### Crystals that contain carbon: density, volume per atom and formation energy

The following table gathers 19 crystals that contain carbon, together with their density, volume per atom and formation energy as calculated at the PET-MAD-S 1.6 level in UPET. The mean atomic mass in the table is not a result of the calculations, since it follows directly from the chemical formula.

\begin{tabular}{lrrrr}
\hline
crystal & density (g/cm³) & volume per atom (Å³) & formation energy (eV/atom) & mean atomic mass (u) \\
\hline
TiAlCN (R3m) & 4.5 & 9.304 & -1.03 & 25 \\
Ti2VC2N (I4mm) & 5.3 & 9.603 & -1.21 & 31 \\
Ta2CN (Imm2) & 14.5 & 11.138 & -0.90 & 97 \\
Ta2NbC3 (C2/m) & 12.2 & 11.168 & -0.72 & 82 \\
Si5PbC6 (P3m1) & 5.0 & 11.603 & 0.12 & 35 \\
Hf5CN4 (C2/m) & 13.5 & 11.825 & -1.80 & 96 \\
Nb4SiCN2 (I4/mmm) & 7.3 & 12.538 & -0.58 & 55 \\
ZrRuC (P-62m) & 8.9 & 12.638 & -0.41 & 68 \\
Hf3Ga2PC4 (R3m) & 9.8 & 12.801 & -0.33 & 75 \\
TiNbGeC (R3m) & 6.7 & 13.865 & -0.72 & 56 \\
Hf3TaC4 (P-43m) & 10.3 & 15.358 & -0.49 & 96 \\
Ga5Tl3C6 (Pm) & 7.9 & 15.485 & 0.96 & 74 \\
CaC2 (I4/mmm) & 2.2 & 16.223 & -0.19 & 21 \\
SrCu4CS (P-6m2) & 5.4 & 17.003 & 0.40 & 55 \\
Cu2SeC2SN2 (Pm) & 3.3 & 18.109 & 0.15 & 36 \\
Hg2C (antifluorite) & 12.6 & 18.171 & 1.62 & 138 \\
Si6SnC (R3m) & 3.3 & 18.717 & 0.27 & 37 \\
Si2Ge2SnC (Cm) & 4.9 & 18.727 & 0.29 & 55 \\
GeSn3C2 (Cmc2\_1) & 6.4 & 19.471 & 0.65 & 75 \\
\hline
\end{tabular}

There is a general tendency in the table for the formation energy to increase as the volume per atom increases. Contrary to this tendency, TiNbGeC has a larger volume per atom than Si5PbC6 (13.865 Å³ against 11.603 Å³), while its formation energy is lower (-0.72 eV/atom against 0.12 eV/atom). Compare also Si6SnC with Ga5Tl3C6. Although Si6SnC has the larger volume per atom, 18.717 Å³ as opposed to 15.485 Å³, the formation energy of Si6SnC is lower: 0.27 eV/atom against 0.96 eV/atom for Ga5Tl3C6. Hf3TaC4 and Ga5Tl3C6 have nearly equal volumes per atom, 15.358 Å³ and 15.485 Å³, yet quite different formation energies, -0.49 eV/atom and 0.96 eV/atom. The calculations cannot tell us whether each of these crystals can be made, and a few of them exist only on paper.